The volume per atom and band gap in the following table are calculated values. They were obtained with PBEsol in the unnamed plane-wave code for 10 crystals of space group Cm. The mean atomic mass follows from the formula of each crystal, so it is not a calculated result.

```json
[
  {"crystal": "B", "volume per atom (Å³)": 7.8, "band gap (eV)": 0.00, "mean atomic mass (u)": 10.81},
  {"crystal": "AlGa3O6", "volume per atom (Å³)": 10.3, "band gap (eV)": 2.73, "mean atomic mass (u)": 33.21},
  {"crystal": "Al5Ga3N8", "volume per atom (Å³)": 10.8, "band gap (eV)": 3.19, "mean atomic mass (u)": 28.51},
  {"crystal": "ScAl7N8", "volume per atom (Å³)": 10.9, "band gap (eV)": 3.92, "mean atomic mass (u)": 21.62},
  {"crystal": "Si13Ge3", "volume per atom (Å³)": 20.5, "band gap (eV)": 0.38, "mean atomic mass (u)": 36.44},
  {"crystal": "Si3Ge", "volume per atom (Å³)": 20.6, "band gap (eV)": 0.48, "mean atomic mass (u)": 39.22},
  {"crystal": "Ga3InP4", "volume per atom (Å³)": 21.4, "band gap (eV)": 1.12, "mean atomic mass (u)": 55.99},
  {"crystal": "Si3Ge13", "volume per atom (Å³)": 22.2, "band gap (eV)": 0.14, "mean atomic mass (u)": 64.28},
  {"crystal": "Ge", "volume per atom (Å³)": 22.8, "band gap (eV)": 0.00, "mean atomic mass (u)": 72.63},
  {"crystal": "SrCl2", "volume per atom (Å³)": 27.5, "band gap (eV)": 5.25, "mean atomic mass (u)": 52.84}
]
```

Of all crystals in the table, SrCl2 has the largest volume per atom (27.5 Å³), and B has the smallest volume per atom (7.8 Å³). On the whole, the mean atomic mass rises with the volume per atom: where the volume per atom is larger, the mean atomic mass is mostly higher too. One exception is ScAl7N8, whose volume per atom of 10.9 Å³ is larger than the 10.3 Å³ of AlGa3O6, whilst its mean atomic mass, 21.62 u, is lower than 33.21 u.